The following 9 crystals of space group P3m1 that contain tellurium were calculated with rev-vdW-DF2 in Quantum ESPRESSO, and the table gives their formation energy and lattice parameter a. The mean atomic mass requires no calculation beyond the formula of each crystal.

```
crystal      formation energy (eV/atom)  mean atomic mass (u)  a (Å)
ZnPbTe2                          -0.259                131.94   4.31
Ge2BiSbTe5                       -0.139                123.78   4.30
SiGe2PbTe5                       -0.069                113.17   4.15
ScGaGe2Te5                       -0.423                 99.77   4.10
HfWTe4                           -0.287                145.46   3.75
Pt4Te5SeS2                       -0.016                130.12   3.74
Zr2W2Te5Se3                      -0.532                118.75   3.62
TiWMo2Te8                        -0.283                120.37   3.58
TaWMo2Te8                        -0.213                131.46   3.58
```

For the 4 crystals in the table that contain tungsten, the lattice parameter a averages 3.63 Å. The remaining crystals average 4.12 Å. No clear dependence of the lattice parameter a on the formation energy can be read from the table.